Using VASP with PBEsol, the density of states near the Fermi level and defect formation energy were calculated for 11 iridium vacancies, and the table below gives the values.

| crystal | crystal structure | defect | DOS within 0.4 eV of the Fermi level (states/eV per atom) | defect formation energy (eV) |
|---|---|---|---|---|
| Ti5Ir6Mo | Pm | Ir vacancy (site 4 of 6), cell of 23 atoms | 0.734 | 2.38 |
| TiIrO4 | Cmmm | Ir vacancy, cell of 23 atoms | 0.514 | 3.41 |
| PaIr3 | P4/mmm | Ir vacancy (site 1 of 2), +2.4% biaxial strain in the (001) plane, cell of 31 atoms | 0.617 | 2.26 |
| TaCo2Ir | P4/mmm | Ir vacancy, cell of 31 atoms | 0.914 | 3.07 |
| Pt7Ir | Cmmm | Ir vacancy, cell of 31 atoms | 1.445 | 0.87 |
| IrMo | R-3m | Ir vacancy, cell of 31 atoms | 0.861 | 3.47 |
| AlCuIr | Pmmm | Ir vacancy, cell of 23 atoms | 0.379 | 2.29 |
| Ir2RuWO8 | Cmm2 | Ir vacancy (site 2 of 2), cell of 23 atoms | 0.456 | 0.57 |
| Ir6Ru | C2/m | Ir vacancy (next to 9 Ir and 3 Ru), cell of 27 atoms | 0.957 | 2.28 |
| LiAl2Ir | Heusler | Ir vacancy, cell of 31 atoms | 0.346 | 3.20 |
| TiIrSi2 | Pmc2_1 | Ir vacancy, cell of 31 atoms | 0.560 | 1.59 |

As far as this table shows, the defect formation energy cannot be told from the density of states near the Fermi level. With 1.445 states/eV per atom, the Ir vacancy in Pt7Ir shows the highest density of states near the Fermi level of the set, whereas the Ir vacancy in LiAl2Ir, at 0.346 states/eV per atom, shows the lowest density of states near the Fermi level. All defects considered here are neutral. Their energies refer to atoms exchanged with the pure elements.